The maximum zone-centre phonon frequency without LO shift and density of states near the Fermi level of crystals of three elements

For 6 crystals of three elements, the maximum zone-centre phonon frequency without LO shift and density of states near the Fermi level come from calculations with PBE+D3(BJ) in VASP 6.6.1. The table collects them. Unlike the other columns, the mean atomic mass was not calculated. It is taken from the formula.

| crystal | structure | max. phonon at Γ, no LO shift (cm⁻¹) | DOS within 0.2 eV of the Fermi level (states/eV per atom) | mean atomic mass (u) |
|---|---|---|---|---|
| CdSn3O4 | P4mm | 510 | 0.07 | 66.6 |
| HfSiTe | P4/nmm | 326 | 0.17 | 111.4 |
| TiSnSe4 | P-3m1 | 271 | 0.21 | 80.4 |
| SnSeS | P6_3mc | 316 | 0.39 | 76.6 |
| PtSeS | P-6m2 | 293 | 0.58 | 102.0 |
| NbTeSe | P6_3mc | 282 | 1.00 | 99.8 |

- Of all crystals in the table, NbTeSe has the highest density of states near the Fermi level and CdSn3O4 the lowest.
- Crystals with a higher maximum zone-centre phonon frequency without LO shift mostly have a lower density of states near the Fermi level.
- An exception to the trend: PtSeS has a higher maximum zone-centre phonon frequency without LO shift than TiSnSe4 (293 cm⁻¹ against 271 cm⁻¹), but a higher density of states near the Fermi level (0.58 states/eV per atom against 0.21 states/eV per atom).
- Of the crystals in the table, 3 contain tin. They average 0.22 states/eV per atom in density of states near the Fermi level. The remaining crystals average 0.58 states/eV per atom.